Using the unnamed code, r2SCAN calculations were carried out for 7 crystals of space group I4/mmm. The table holds their calculated c-axis product of resistivity and mean free path and volume per atom.

```json
[
  {"crystal": "ZrTi2N3", "c-axis product of resistivity and mean free path (×10⁻¹⁶ Ω m²)": 17.580, "volume per atom (Å³)": 10.49},
  {"crystal": "Sc2BC2", "c-axis product of resistivity and mean free path (×10⁻¹⁶ Ω m²)": 10.542, "volume per atom (Å³)": 11.84},
  {"crystal": "LaN2", "c-axis product of resistivity and mean free path (×10⁻¹⁶ Ω m²)": 5.953, "volume per atom (Å³)": 14.46},
  {"crystal": "TiGa2", "c-axis product of resistivity and mean free path (×10⁻¹⁶ Ω m²)": 14.668, "volume per atom (Å³)": 15.98},
  {"crystal": "TiAl2", "c-axis product of resistivity and mean free path (×10⁻¹⁶ Ω m²)": 15.480, "volume per atom (Å³)": 15.99},
  {"crystal": "YRu2Si2", "c-axis product of resistivity and mean free path (×10⁻¹⁶ Ω m²)": 9.995, "volume per atom (Å³)": 16.55},
  {"crystal": "TiIn2", "c-axis product of resistivity and mean free path (×10⁻¹⁶ Ω m²)": 25.652, "volume per atom (Å³)": 21.10}
]
```

The largest c-axis product of resistivity and mean free path in the table belonged to TiIn2 (25.652 ×10⁻¹⁶ Ω m²), the smallest to LaN2 (5.953 ×10⁻¹⁶ Ω m²). No clear relation between the c-axis product of resistivity and mean free path and the volume per atom appeared in this table. The 4 crystals that contain titanium had a mean c-axis product of resistivity and mean free path of 18.345 ×10⁻¹⁶ Ω m². The others had a mean of 8.830 ×10⁻¹⁶ Ω m². Down one group of the periodic table, the c-axis product of resistivity and mean free path changed without a steady trend: TiAl2 15.480 ×10⁻¹⁶ Ω m², TiGa2 14.668 ×10⁻¹⁶ Ω m², TiIn2 25.652 ×10⁻¹⁶ Ω m².